Computed formation energy and volume per atom for crystals that contain samarium

I've put the formation energy and volume per atom of 14 crystals that contain samarium into the table below. The figures come from PBE calculations run in VASP. I worked out the mean atomic mass from each formula, so it isn't a product of the calculations.

```
crystal,structure,formation energy (eV/atom),mean atomic mass (u),volume per atom (Å³)
Ba3SmCrTe6,R-3c,-1.587,125,35.74
Sm4MnCd,F-43m,-0.038,128,27.88
Sm2NiSe4,spinel,-1.484,96,27.54
Sm3AlFeS7,P6_3,-1.859,63,21.32
Sm2Al6NiGe4,R-3m,-0.471,62,20.04
NdSmMn4Ge4,P4/mmm,-0.465,80,17.50
SmCd2Co4,Fmmm,0.129,87,17.27
Sm3Ga2Ni6,Im-3m,-0.494,86,16.46
Sm4Fe5Ni3,P6_3/mmc,-0.117,88,16.45
SmAl7NiCu4,Imm2,-0.381,50,15.01
SmFe4P12,Im-3,-0.620,44,13.94
Sm2NiC4,Ibam,-0.200,58,13.91
SmIn2Ni9,P4/mbm,-0.214,76,13.75
SmCo9Si2,I4_1/amd,-0.299,61,12.29
```

Broadly, the higher the mean atomic mass, the larger the volume per atom, though the rule is not strict. Sm4Fe5Ni3 goes against this: its mean atomic mass is higher than that of Sm3AlFeS7 (88 u against 63 u), yet its volume per atom is smaller (16.45 Å³ against 21.32 Å³). The same happens with Sm3Ga2Ni6 and Sm2Al6NiGe4. Sm3Ga2Ni6 has the higher mean atomic mass, at 86 u compared with 62 u, and yet its volume per atom is smaller, at 16.46 Å³ compared with 20.04 Å³ for Sm2Al6NiGe4. Ba3SmCrTe6 has the largest volume per atom in the table, at 35.74 Å³, and SmCo9Si2 the smallest, at 12.29 Å³.